Crystals of space group Imm2: formation energy, mean nearest-neighbour distance and density

Below are formation energy, mean nearest-neighbour distance and density of 18 crystals of space group Imm2. All values were calculated with PET-OMAD-S in UPET.

| crystal | formation energy (eV/atom) | mean nearest-neighbour distance (Å) | density (g/cm³) |
|---|---|---|---|
| Mg6SiGeSn | −0.210 | 2.77 | 3.0 |
| Al2B3N5 | −1.153 | 1.64 | 3.4 |
| Si3Ge2 | 0.010 | 2.38 | 3.6 |
| Si4GeSn | 0.082 | 2.42 | 3.7 |
| CsRbSnI5Br | −1.097 | 3.07 | 4.7 |
| Si3Ge5Sn2 | 0.046 | 2.44 | 4.8 |
| Cd3SeS2 | −0.608 | 2.54 | 5.1 |
| Mg6Zn2Te7Se | −0.688 | 2.69 | 5.2 |
| AlB4Sb3As2 | 0.232 | 2.18 | 5.5 |
| GaIn4Sb4P | −0.077 | 2.66 | 5.6 |
| Ti3MoN2 | −1.248 | 2.01 | 6.1 |
| HfTi7N4 | −1.462 | 2.06 | 6.3 |
| La2AlPtGe2 | −0.928 | 2.71 | 7.8 |
| ZrHf2Ti2N5 | −1.925 | 2.17 | 9.5 |
| W4Si7Ge | −0.385 | 2.59 | 10.2 |
| Pd3PtSiGe3 | −0.484 | 2.52 | 10.4 |
| ZrHf3 | −0.001 | 3.10 | 11.9 |
| ScTa3Re2 | −0.128 | 2.77 | 15.0 |

Sorting by the formation energy leaves the mean nearest-neighbour distance without a clear pattern.